**Crystals that contain silver, calculated static permittivity and elastic constant C13**

This table covers 8 crystals that contain silver. Listed are static permittivity and elastic constant C13, calculated at the PBEsol level with the unnamed plane-wave code.

```
crystal     structure  static relative permittivity  C13 (GPa)
GaAgSnS4          I-4                          10.3       30.5
GaAgSiSe4         I-4                          10.4       32.2
LiAl2AgTe4        I-4                           9.5       32.8
Mg2AlAgTe4      I-42m                           9.1       36.1
LiAl2AgSe4        I-4                           8.4       42.2
LiCdAgSiS4        I-4                           8.8       43.5
LiAl2AgS4         I-4                           7.6       51.1
AlGaAg2S4         I-4                           9.2       63.9
```

Static permittivity generally runs against elastic constant C13: crystals whose elastic constant C13 is higher mostly have a lower static permittivity. AlGaAg2S4 and LiAl2AgSe4 run against this tendency. AlGaAg2S4 has the higher elastic constant C13, 63.9 GPa against 42.2 GPa, yet its static permittivity is higher: 9.2 against 8.4. Values of static permittivity range from 7.6 for LiAl2AgS4 to 10.4 for GaAgSiSe4.